We calculate the maximum atomic spin moment, maximum gap near the Fermi level and defect formation energy of 11 aluminium vacancies with r2SCAN, using the unnamed code, and collect the results below.

| crystal | crystal structure | defect | max. spin moment of an atom (μB) | max. gap near the Fermi level (eV) | defect formation energy (eV) |
|---|---|---|---|---|---|
| AlGaIn2N4 | P3m1 | Al vacancy, cell of 31 atoms | 0.64 | 0.43 | 8.40 |
| AlGa2N3 | Imm2 | Al vacancy, cell of 29 atoms | 0.50 | 1.56 | 9.40 |
| Na7Al3O8 | P-1 | Al vacancy (site 1 of 3), cell of 35 atoms | 0.85 | 1.95 | 12.33 |
| Cs3AlF6 | Fm-3m | Al vacancy, cell of 39 atoms | 0.41 | 6.18 | 17.90 |
| Al6GaP7 | Cm | Al vacancy (site 5 of 6), cell of 41 atoms | 0.33 | 1.06 | 5.43 |
| AlN | wurtzite | Al vacancy, cell of 47 atoms | 0.48 | 3.37 | 9.58 |
| Ga3AlN4 | P3m1 | Al vacancy, cell of 31 atoms | 0.60 | 0.88 | 8.99 |
| YAlO3 | R32 | Al vacancy, cell of 39 atoms | 0.43 | 4.32 | 9.92 |
| TaAlO4 | Pbcn | Al vacancy, cell of 47 atoms | 0.43 | 3.47 | 13.20 |
| ScAl2GaN4 | Pm | Al vacancy (site 2 of 2), cell of 31 atoms | 0.58 | 2.37 | 9.07 |
| TaNbAl2O8 | Cm | Al vacancy (site 1 of 2), cell of 35 atoms | 0.67 | 3.13 | 13.67 |

The defect formation energy and the maximum gap near the Fermi level mostly increase together across the table. One exception is the Al vacancy in TaNbAl2O8 compared with the Al vacancy in YAlO3. Its defect formation energy is higher (13.67 eV against 9.92 eV), while its maximum gap near the Fermi level is smaller (3.13 eV against 4.32 eV). The pair of the Al vacancy in Na7Al3O8 and the Al vacancy in AlN likewise runs against the trend. Although the Al vacancy in Na7Al3O8 has a higher defect formation energy (12.33 eV, against 9.58 eV), its maximum gap near the Fermi level is smaller, at 1.95 eV compared with 3.37 eV for the Al vacancy in AlN. The Al vacancy in Cs3AlF6 tops the table in maximum gap near the Fermi level with 6.18 eV. The Al vacancy in AlGaIn2N4 sits at the bottom with 0.43 eV. For the 5 crystals that contain gallium, the maximum gap near the Fermi level averages 1.26 eV. The rest average 3.74 eV. All defects are neutral, and their energies refer to atoms exchanged with the pure elements.